**Table of net spin moment per atom and ionisation energy for sheets that contain nickel**

PBEsol calculations in GPAW gave the net spin moment per atom and ionisation energy listed here for 10 sheets that contain nickel.

```
crystal   net moment per atom (μB)  ionisation energy (eV)
NiRuF6                        0.50                     6.9
CoNi2Cl6                      0.78                     6.2
NiI2                          0.67                     5.0
NiBr2                         0.67                     5.7
CdNi2Br6                      0.44                     6.0
MnNi2Cl6                      1.00                     5.9
CdNi2Cl6                      0.44                     6.6
NiCl2O8                       0.18                     7.7
NiRuI6                        0.00                     5.2
Zn3NiBr8                      0.17                     6.3
```

The highest ionisation energy was found for NiCl2O8, at 7.7 eV. The lowest ionisation energy was that of NiI2, at 5.0 eV. In this set, ionisation energy and net spin moment per atom appeared unrelated. The ionisation energy was almost equal for CdNi2Br6 and MnNi2Cl6, at 6.0 eV and 5.9 eV, while the net spin moment per atom differed clearly, at 0.44 μB and 1.00 μB.